## Computed values: minimum direct gap and effective hole mass of crystals of two elements

GPAW was used with GLLB-SC to calculate the minimum direct gap and effective hole mass of 13 crystals of two elements. The table gives the results. The geometries were not relaxed in these runs. They had been relaxed with PBEsol before. Mean atomic mass depends only on the formula. It is not a result of the calculations.

<table>
<tr><th>crystal</th><th>structure</th><th>mean atomic mass (u)</th><th>minimum direct gap (eV)</th><th>hole mass (mₑ)</th></tr>
<tr><td>KH</td><td>rock salt</td><td>20.05</td><td>7.64</td><td>1.51</td></tr>
<tr><td>ZnS</td><td>zinc blende</td><td>48.72</td><td>3.75</td><td>0.41</td></tr>
<tr><td>ZnSe</td><td>P6_3mc</td><td>72.18</td><td>2.39</td><td>0.30</td></tr>
<tr><td>Ta2O5</td><td>Pmmn</td><td>63.13</td><td>4.97</td><td>2.57</td></tr>
<tr><td>OsSb2</td><td>Pnnm</td><td>144.58</td><td>0.97</td><td>0.38</td></tr>
<tr><td>Li2Se</td><td>antifluorite</td><td>30.95</td><td>5.86</td><td>0.67</td></tr>
<tr><td>SiO2</td><td>Fddd</td><td>20.03</td><td>9.80</td><td>2.61</td></tr>
<tr><td>TiO2</td><td>C2/m</td><td>26.62</td><td>5.20</td><td>3.71</td></tr>
<tr><td>K3Bi</td><td>Fm-3m</td><td>81.57</td><td>1.94</td><td>0.59</td></tr>
<tr><td>RbI</td><td>rock salt</td><td>106.18</td><td>7.35</td><td>1.30</td></tr>
<tr><td>ZnSe</td><td>wurtzite</td><td>72.18</td><td>2.41</td><td>0.30</td></tr>
<tr><td>CdS</td><td>P6_3mc</td><td>72.23</td><td>2.40</td><td>0.41</td></tr>
<tr><td>Li3Sb</td><td>Fm-3m</td><td>35.65</td><td>3.47</td><td>0.31</td></tr>
</table>

The effective hole mass tends to follow the minimum direct gap. It is mostly larger where the minimum direct gap is larger. Li3Sb is an exception. Its minimum direct gap is larger than that of K3Bi, 3.47 eV against 1.94 eV. Yet its effective hole mass is smaller, 0.31 mₑ against 0.59 mₑ. Split the table in two. The 3 crystals that contain oxygen average 2.96 mₑ in effective hole mass. The others average 0.62 mₑ.